### Table of mean nearest-neighbour distance and Debye temperature for crystals that contain oxygen

Each of the 6 crystals that contain oxygen below is given with its mean nearest-neighbour distance and Debye temperature. These were calculated with SevenNet-l3i5 in SevenNet 0.13.0.

| crystal | structure | mean nearest-neighbour distance (Å) | elastic Debye temperature (K) |
|---|---|---|---|
| LaZnSbO | P4/nmm | 2.5812 | 192.7 |
| SiGe3N4O2 | P1 | 1.7444 | 539.8 |
| TiVO4 | I4_1md | 1.9254 | 701.0 |
| La2ScAlO6 | Cm | 2.0363 | 413.9 |
| Sc3AlCd2O8 | R-3m | 2.0550 | 484.6 |
| HfTi2NbO8 | Cm | 1.9303 | 405.0 |

Most pairs of crystals follow one pattern. The one with the higher Debye temperature has the smaller mean nearest-neighbour distance. This does not hold for Sc3AlCd2O8 and HfTi2NbO8. Sc3AlCd2O8 has the higher Debye temperature of the two, 484.6 K against 405.0 K. Its mean nearest-neighbour distance of 2.0550 Å is larger than the 1.9303 Å of HfTi2NbO8. The mean nearest-neighbour distance ranges from 1.7444 Å for SiGe3N4O2 to 2.5812 Å for LaZnSbO.